# Calculated outward shift of the neighbours and maximum shift of a host atom of point defects in crystals that contain antimony

This report covers 7 point defects in crystals that contain antimony. Their outward shift of the neighbours and maximum shift of a host atom were obtained from PBE+D3(BJ) calculations carried out in SIESTA and are given in the following table.

```
crystal      crystal structure                                                defect  mean outward shift of neighbours (Å)  max. shift of a host atom (Å)
AlIn2Sb3                  P3m1  Sb vacancy (next to 3 Al and 1 In), cell of 23 atoms                                  -0.4                           1.64
AlSb               zinc blende                          Sb vacancy, cell of 31 atoms                                  -0.4                           0.41
In3SbP2                   P3m1      P-on-In antisite (next to 4 P), cell of 24 atoms                                  -0.2                           0.32
SbSI                      Pnma                          Sb vacancy, cell of 23 atoms                                   0.0                           0.30
InAlSb2                  I-42d                   Al-on-Sb antisite, cell of 32 atoms                                  -0.1                           0.19
Bi3SbTe4Se2                R3m            Se vacancy (site 2 of 2), cell of 29 atoms                                  -0.2                           0.18
BiSbTe3                      –            Bi-on-Sb antisite, sheet, cell of 20 atoms                                   0.1                           0.07
```

At the upper end of the range, the Sb vacancy in AlIn2Sb3 reaches a maximum shift of a host atom of 1.64 Å. At the lower end stands the Bi-on-Sb antisite in BiSbTe3, with 0.07 Å. Where the maximum shift of a host atom is larger, the outward shift of the neighbours is usually smaller. The comparison of the Sb vacancy in SbSI with the Se vacancy in Bi3SbTe4Se2 runs against this tendency. Although the maximum shift of a host atom of the Sb vacancy in SbSI is larger, at 0.30 Å compared with 0.18 Å, its outward shift of the neighbours of 0.0 Å is larger than the -0.2 Å of the Se vacancy in Bi3SbTe4Se2.